## The defect formation energy, maximum shift of a host atom and outward shift of the neighbours of germanium vacancies in crystals that contain carbon

Calculations with PET-OMat-S, performed in UPET, provide the defect formation energy, maximum shift of a host atom and outward shift of the neighbours of 18 germanium vacancies in crystals that contain carbon, which are shown in the table.

| crystal | crystal structure | defect | defect formation energy (eV) | max. shift of a host atom (Å) | mean outward shift of neighbours (Å) |
|---|---|---|---|---|---|
| MgGeCS | Pmm2 | Ge vacancy, cell of 31 atoms | 4.8 | 0.43 | 0.43 |
| GeC | P-6m2 | Ge vacancy, cell of 35 atoms | 3.5 | 0.24 | 0.24 |
| Si3Ge3SnC | R3m | Ge vacancy (site 1 of 3), cell of 31 atoms | 2.7 | 0.31 | -0.28 |
| Si2Ge5C | P3m1 | Ge vacancy (site 3 of 5), cell of 31 atoms | 2.5 | 0.49 | 0.27 |
| Ge7C | P3m1 | Ge vacancy (site 3 of 7), cell of 31 atoms | 2.2 | 0.38 | -0.34 |
| SnGeSiC | P3m1 | Ge vacancy, cell of 35 atoms | 1.9 | 0.39 | -0.35 |
| Si3GeSnC3 | Cm | Ge vacancy, cell of 31 atoms | 1.7 | 0.33 | -0.20 |
| Ta4GeC3 | P-43m | Ge vacancy, cell of 63 atoms | 1.6 | 0.30 | -0.30 |
| Si2Ge3C | P3m1 | Ge vacancy (next to 3 Ge and 1 Si), cell of 23 atoms | 1.4 | 0.37 | -0.30 |
| Si7Ge2C5 | Cm | Ge vacancy (site 1 of 2), cell of 27 atoms | 0.9 | 0.38 | -0.27 |
| Si4GeC3 | Pm | Ge vacancy (site 2 of 2), cell of 31 atoms | 0.2 | 0.45 | -0.30 |
| Ge3C | P3m1 | Ge vacancy (site 2 of 6), cell of 31 atoms | 0.1 | 0.49 | -0.43 |
| Ge4SnC | P3m1 | Ge vacancy (next to 4 Ge), cell of 23 atoms | -0.1 | 1.90 | -0.60 |
| Si2GeSnC2 | P3m1 | Ge vacancy (site 2 of 2), cell of 47 atoms | -0.4 | 1.90 | -0.56 |
| Si4Ge2SnC3 | P3m1 | Ge vacancy (3-fold site), cell of 29 atoms | -0.5 | 0.46 | -0.43 |
| Si2GeC | P3m1 | Ge vacancy, cell of 35 atoms | -0.9 | 0.50 | -0.39 |
| Si3Ge7C4 | R3m | Ge vacancy (site 5 of 7), cell of 41 atoms | -1.3 | 0.42 | -0.37 |
| Si5Ge4Sn3C4 | P3m1 | Ge vacancy (site 4 of 4), cell of 47 atoms | -1.5 | 0.46 | -0.38 |

As a rule, though not without exceptions, the crystals whose defect formation energy is higher are also those whose outward shift of the neighbours is larger. Not every pair follows this rule. With 2.2 eV against 0.9 eV, the Ge vacancy in Ge7C has a higher defect formation energy than the Ge vacancy in Si7Ge2C5, but its outward shift of the neighbours is smaller: -0.34 Å compared with -0.27 Å. In this set, the Ge vacancy in MgGeCS stands at the top in defect formation energy, with 4.8 eV, and the Ge vacancy in Si5Ge4Sn3C4 at the bottom, with -1.5 eV.